**Maximum gap near the Fermi level, distance to the site's neighbours and change in volume per atom of point defects in crystals that contain scandium: calculated values**

The following table holds the maximum gap near the Fermi level, distance to the site's neighbours and change in volume per atom of 16 point defects in crystals that contain scandium. The values come from calculations in VASP with PBEsol.

```
crystal     crystal structure                                             defect  max. gap near the Fermi level (eV)  mean distance to neighbours (Å)  change in volume (%)
ScAlN2                   R-3m                         Ga-doped, cell of 28 atoms                               0.766                           2.1323                   0.8
Ba2ScNbO6               Fm-3m                                           16.7% Cl                               2.407                           2.4928                  10.7
Sc4GaN5                  R-3m                         Ge-doped, cell of 40 atoms                               0.201                           2.1028                  -0.4
Y2ScIn3N6                  C2                                            5.56% C                               1.092                           2.3702                   0.5
YSc2Al2N5                R-3m                                               5% C                               0.217                           2.1854                   0.7
Sc3In2N5                 R-3m                         Si-doped, cell of 30 atoms                               1.037                           2.0248                  -2.9
Sc2AlN3                  Immm  16.7% Si, −1.5% biaxial strain in the (001) plane                               0.421                           2.4933                  12.1
Y2Sc5InN8                C222                                             20% Ti                               0.252                           2.1903                  -2.5
Sc2GaN3                  Immm                          S-doped, cell of 30 atoms                               0.872                           2.4335                   3.9
ScIn3O6                    R3                         Ti-doped, cell of 40 atoms                               2.025                           2.0172                   0.0
Sc4AlN5                  I4/m                         Sn-doped, cell of 30 atoms                               0.469                           2.2145                   0.3
Sc3InO6                    Cm                                           16.7% Zn                               3.318                           2.1779                  -0.3
Sc2S3                    C2/m                         Se-doped, cell of 30 atoms                               0.714                           2.6562                   0.7
Sc2Al2InN5               R-3m                                           16.7% Mg                               1.501                           2.2121                  -0.6
Sc5GaN6                  C2/m                         Pb-doped, cell of 36 atoms                               0.634                           2.3053                   1.4
Sc2InN3                I4/mmm                         Ca-doped, cell of 30 atoms                               0.674                           2.3807                   1.6
```

Of all entries, Se-doped Sc2S3 has the largest distance to the site's neighbours (2.6562 Å) and Ti-doped ScIn3O6 the smallest distance to the site's neighbours (2.0172 Å). Across the table, the distance to the site's neighbours mostly increases with the change in volume per atom. Ga-doped ScAlN2 and Sn-doped Sc4AlN5 depart from this tendency. The change in volume per atom of Ga-doped ScAlN2 is larger (0.8 % against 0.3 %), but its distance to the site's neighbours is smaller (2.1323 Å against 2.2145 Å).